The following table holds density and mean nearest-neighbour distance of 8 crystals of two elements, as computed with BLYP in SIESTA 5.4.2. We take the mean atomic mass from the formula, not from the calculations.

```
crystal           density (g/cm³)  mean atomic mass (u)  mean nearest-neighbour distance (Å)
HfIr (CsCl type)             16.8                   185                               2.8789
Ta2Pt (I4/mcm)               16.7                   186                               2.7356
Ta2Rh (I4/mcm)               14.4                   155                               2.7102
IrO2 (rutile)                11.0                    75                               1.9973
CoRu3 (Pmm2)                 11.0                    91                               2.6345
Co3Pd (C2/m)                  9.2                    71                               2.5196
HfO2 (I4_1/amd)               8.0                    70                               2.0884
TiSi (Pnma)                   4.0                    38                               2.5222
```

The mean nearest-neighbour distance spans from 1.9973 Å for IrO2 to 2.8789 Å for HfIr. The table shows the mean atomic mass mostly following the mean nearest-neighbour distance: larger mean nearest-neighbour distance, higher mean atomic mass. Not every pair follows the pattern. For TiSi and IrO2, the mean nearest-neighbour distances are 2.5222 Å and 1.9973 Å, so TiSi has the larger mean nearest-neighbour distance, yet the mean atomic masses are 38 u and 75 u, and the mean atomic mass of TiSi is the lower one.